Calculated density, formation energy and volume per atom of crystals of space group C2/m

The table below lists the density, formation energy and volume per atom of 12 crystals of space group C2/m, calculated at the r2SCAN+rVV10 level with the unnamed code.

| crystal | density (g/cm³) | formation energy (eV/atom) | volume per atom (Å³) |
|---|---|---|---|
| ZrPtS4 | 5.4 | -1.0905 | 21.1 |
| NbMoS4 | 4.7 | -1.1683 | 18.9 |
| ZrTi5N6 | 5.8 | -1.9979 | 9.9 |
| Ti3NbMn4 | 7.2 | -0.1001 | 13.2 |
| Li2Nb4O11 | 4.2 | -2.7745 | 13.1 |
| PtSnS4 | 5.7 | -0.5698 | 21.3 |
| Ni3RuSi8 | 5.2 | -0.3901 | 13.3 |
| In4Sb2Te8S | 6.2 | -0.3350 | 31.2 |
| V2Cd2O7 | 4.8 | -2.1937 | 13.9 |
| FeRu5Sn6 | 9.1 | -0.0695 | 19.3 |
| Mg4ZrHfO8 | 5.0 | -3.2836 | 11.7 |
| CaMgCl4 | 2.3 | -2.4755 | 24.8 |

The highest formation energy belongs to FeRu5Sn6 (-0.0695 eV/atom) and the lowest to Mg4ZrHfO8 (-3.2836 eV/atom). The data suggest that the density is generally higher for crystals with a higher formation energy. Compare Ni3RuSi8 with ZrTi5N6: formation energy -0.3901 eV/atom against -1.9979 eV/atom, density 5.2 g/cm³ against 5.8 g/cm³. Here the higher formation energy comes with a lower density, contrary to the tendency. Averaged over the 3 crystals that contain oxygen, the formation energy is -2.7506 eV/atom. For the others the mean is -0.9107 eV/atom.